The table below lists the elastic constant C44 and density of 15 crystals that contain sulfur, calculated with PBEsol in the unnamed plane-wave code.

| crystal | C44 (GPa) | density (g/cm³) |
|---|---|---|
| Hg2SnS3 (P-3m1) | 21.34 | 8.1 |
| GeSnSeS (R3m) | 39.93 | 5.5 |
| Hg3Te2S (P3m1) | 11.74 | 7.8 |
| Zn6TeSeS4 (P3m1) | 25.48 | 4.8 |
| Au4SO (P-43m) | 2.69 | 11.5 |
| Zn6Se5S (R3) | 24.25 | 5.2 |
| In2TeS4 (I4/m) | 8.06 | 4.5 |
| MgS (rock salt) | 54.16 | 2.7 |
| CaPb3Se2S2 (P4/mmm) | 18.79 | 7.0 |
| Zn6Te3SeS2 (P31m) | 21.65 | 5.3 |
| In2NiS4 (spinel) | 32.35 | 5.0 |
| Ce2ZrS6 (P-3m1) | 33.46 | 4.8 |
| YAgS2 (P-42_1m) | 32.37 | 5.2 |
| Zn6SeS5 (P-4m2) | 46.39 | 4.4 |
| KCrS2 (R-3m) | 36.89 | 3.3 |

Crystals with a higher density generally have a lower elastic constant C44, although the trend is not without exceptions. GeSnSeS and In2TeS4 go against this tendency. GeSnSeS has the higher density (5.5 g/cm³ against 4.5 g/cm³), yet its elastic constant C44 is higher (39.93 GPa against 8.06 GPa).

At 54.16 GPa, the elastic constant C44 of MgS is the highest in the set. At the other end, Au4SO has an elastic constant C44 of 2.69 GPa. The mean elastic constant C44 is 16.73 GPa among the 4 crystals that contain tellurium and 31.15 GPa among the rest.